Crystals of three elements: minimum optical phonon frequency and maximum zone-centre phonon frequency without LO shift

This file holds minimum optical phonon frequency and maximum zone-centre phonon frequency without LO shift for 9 crystals of three elements. The values come from PET-OMat-S calculations run in UPET. Unlike the other values, the mean atomic mass does not come from the calculations. It is fixed by the formula.

```
crystal	structure	mean atomic mass (u)	min. optical phonon at Γ (cm⁻¹)	max. phonon at Γ, no LO shift (cm⁻¹)
Y2GaP3	P-6m2	57	-41	286.77
InOF	Fddd	50	-25	571.60
Sn5TeSe4	C2/m	104	-36	126.47
ScBN2	P-6m2	21	-698	846.11
BaVSb2	I4/mmm	108	-44	241.80
InAlN2	Cm	42	91	729.96
Pb3Te2Se	P-3m1	159	14	125.41
SrSb2O6	P-31m	47	113	631.82
Ta2NbAl6	C222	69	-88	336.25
```

Among these crystals, the minimum optical phonon frequency of SrSb2O6 is highest, at 113 cm⁻¹. The minimum optical phonon frequency of ScBN2 is lowest, at -698 cm⁻¹. The mean atomic mass does not follow the minimum optical phonon frequency in any clear way in these data.

Negative entries in the phonon table mark imaginary frequencies. A structure with an imaginary frequency is not stable in the form given here.